With PET-OMat-S in UPET, we calculate the maximum zone-centre phonon frequency without LO shift, minimum optical phonon frequency and mean nearest-neighbour distance of 19 crystals of two elements and list them below. The column of mean atomic mass needs no calculation. We read it off the formula.

```
crystal     structure  max. phonon at Γ, no LO shift (cm⁻¹)  mean atomic mass (u)  min. optical phonon at Γ (cm⁻¹)  mean nearest-neighbour distance (Å)
La3Pb      Cu3Au type                                 96.50                 156.0                            68.53                                 3.59
Y3Ag4             R-3                                155.56                  99.7                            36.12                                 2.95
Hf3Mn          P4/mmm                                172.82                 147.6                            67.91                                 2.83
Zn3Sb2       P4_2/nmc                                186.60                  87.9                           −30.46                                 2.68
SrPd2     cubic Laves                                198.12                 100.2                            80.26                                 2.97
Mg2Sn    antifluorite                                205.36                  55.8                           174.46                                 2.95
RuSn2          I4/mcm                                215.61                 112.8                            80.58                                 2.82
Ru3Si           Fm-3m                                228.70                  82.8                           138.67                                 2.61
TaMo2          P4/mmm                                249.43                 124.3                            77.42                                 2.76
BaLi2          P6/mmm                                265.17                  50.4                           158.25                                 3.33
V3Pd       Cu3Au type                                268.49                  64.8                           138.60                                 2.71
ZnAl3      Cu3Au type                                291.46                  36.6                           121.00                                 2.84
Ta6V7            R-3m                                332.18                 110.9                            70.29                                 2.63
WSi2           P6/mmm                                374.55                  80.0                          −146.72                                 2.53
MnCo2     cubic Laves                                391.94                  57.6                           143.55                                 2.49
Si3Ge5           Pmm2                                448.72                  55.9                            82.53                                 2.42
Si5Ge7             Cm                                459.69                  54.1                            65.58                                 2.40
Mn4H5           P-42m                               1251.89                  25.0                           120.07                                 1.77
LaB6            Pm-3m                               1263.28                  29.1                           171.28                                 1.86
```

The maximum zone-centre phonon frequency without LO shift and the mean nearest-neighbour distance mostly move in opposite directions in this table. BaLi2 and Zn3Sb2 break the tendency. The maximum zone-centre phonon frequency without LO shift is higher for BaLi2 (265.17 cm⁻¹, against 186.60 cm⁻¹), while the mean nearest-neighbour distance is larger for BaLi2 (3.33 Å, against 2.68 Å). Another exception appears when we compare ZnAl3 with Ru3Si. Although ZnAl3 shows the higher maximum zone-centre phonon frequency without LO shift (291.46 cm⁻¹ against 228.70 cm⁻¹ for Ru3Si), its mean nearest-neighbour distance is larger, with 2.84 Å against 2.61 Å. We find the largest mean nearest-neighbour distance for La3Pb, at 3.59 Å, and the smallest mean nearest-neighbour distance for Mn4H5, at 1.77 Å. In this table, a negative frequency marks an imaginary mode. An imaginary mode tells us that the structure is not stable in this form.